### Volume per atom, band gap and density in crystals that contain fluorine

This table gives calculated volume per atom, band gap and density of 10 crystals that contain fluorine. The calculations were done with optB88-vdW in CP2K 2026.2. Unlike the other values, the mean atomic mass comes directly from the formula.

\begin{tabular}{lrrrrr}
\hline
crystal & structure & volume per atom (Å³) & band gap (eV) & mean atomic mass (u) & density (g/cm³) \\
\hline
NaBF4 & Cmcm & 12.06 & 8.01 & 18.30 & 2.52 \\
SF6 & Im-3m & 13.48 & 5.34 & 20.86 & 2.57 \\
BaBrF & P4/nmm & 26.04 & 5.23 & 78.74 & 5.02 \\
BaIF & P4/nmm & 29.66 & 4.48 & 94.41 & 5.29 \\
CsLi3F4 & Pm-3m & 17.44 & 3.53 & 28.72 & 2.73 \\
AuAsF4 & Cmmm & 16.75 & 0.58 & 57.98 & 5.75 \\
TiBr2F2 & Cmmm & 24.61 & 0.42 & 49.13 & 3.32 \\
ZrF & R-3m & 16.57 & 0.00 & 55.11 & 5.52 \\
Y2CF & R-3m & 16.21 & 0.00 & 52.21 & 5.35 \\
LaYCF & R-3m & 17.99 & 0.00 & 64.71 & 5.97 \\
\hline
\end{tabular}

- Most crystals with a higher density have a smaller band gap, with some exceptions.
- The trend does not always hold. BaBrF has a higher density than CsLi3F4 (5.02 g/cm³ against 2.73 g/cm³), yet its band gap is larger: 5.23 eV compared with 3.53 eV.
- BaIF and TiBr2F2 also run against the trend. The density of BaIF is higher (5.29 g/cm³ against 3.32 g/cm³), but the band gap of BaIF, 4.48 eV, is larger than the 0.42 eV found for TiBr2F2.
- BaIF and Y2CF nearly match in density (5.29 g/cm³ and 5.35 g/cm³), whereas their band gaps stand clearly apart at 4.48 eV and 0.00 eV.